Computed degree of spin polarisation near the Fermi level and density for a set of crystals of space group I4/mmm that contain manganese

Calculations with r2SCAN in the unnamed code provide the degree of spin polarisation near the Fermi level and density of 6 crystals of space group I4/mmm that contain manganese, which are set out in the table below.

```
crystal   degree of spin polarisation (%)  density (g/cm³)
MnAu2                                  13             14.8
MnFe2Pt5                               28             16.3
MnCo5Pt2                               47             12.2
MnCo5Pd2                               50              9.4
MnCo5Ni2                               51              8.7
ThMn2                                  63              8.6
```

Within this set, MnFe2Pt5 has the highest density, at 16.3 g/cm³, whereas ThMn2 has the lowest density, at 8.6 g/cm³. As a rough tendency, rather than a strict rule, the density is lower for those crystals whose degree of spin polarisation near the Fermi level is higher. An exception can be seen in MnFe2Pt5 compared with MnAu2, since MnFe2Pt5 has a higher degree of spin polarisation near the Fermi level (28 % as opposed to 13 %) but a higher density (16.3 g/cm³ as opposed to 14.8 g/cm³). The series MnCo5Ni2 8.7 g/cm³, MnCo5Pd2 9.4 g/cm³, MnCo5Pt2 12.2 g/cm³ replaces one element by its heavier counterparts in the same group, and with each replacement the density increases.